### Crystals of two elements: minimum direct gaps

Listed below are 7 crystals of two elements. Their minimum direct gaps were calculated in VASP with PBE0. Prior structure relaxation: r2SCAN. The mean atomic mass is not calculated but taken from the formula.

```
crystal    structure  mean atomic mass (u)  minimum direct gap (eV)
CdSe        P4_2/mnm                  95.7                    2.323
WO3           P4/ncc                  58.0                    3.035
ZnSe     zinc blende                  72.2                    3.092
CsCl       rock salt                  84.2                    6.941
RbCl       rock salt                  60.5                    6.997
KCl        rock salt                  37.3                    7.257
NaCl       rock salt                  29.2                    7.329
```

The largest minimum direct gap belongs to NaCl at 7.329 eV, the smallest minimum direct gap to CdSe at 2.323 eV. Where mean atomic mass is higher, minimum direct gap is mostly smaller.

Against the trend, CsCl has a higher mean atomic mass than WO3, 84.2 u against 58.0 u, while its minimum direct gap of 6.941 eV is larger than the 3.035 eV of WO3. 4 crystals contain chlorine. Their mean minimum direct gap is 7.131 eV, that of the others 2.817 eV. NaCl 7.329 eV, KCl 7.257 eV, RbCl 6.997 eV, CsCl 6.941 eV: only one element changes, down a group, and minimum direct gap decreases each time.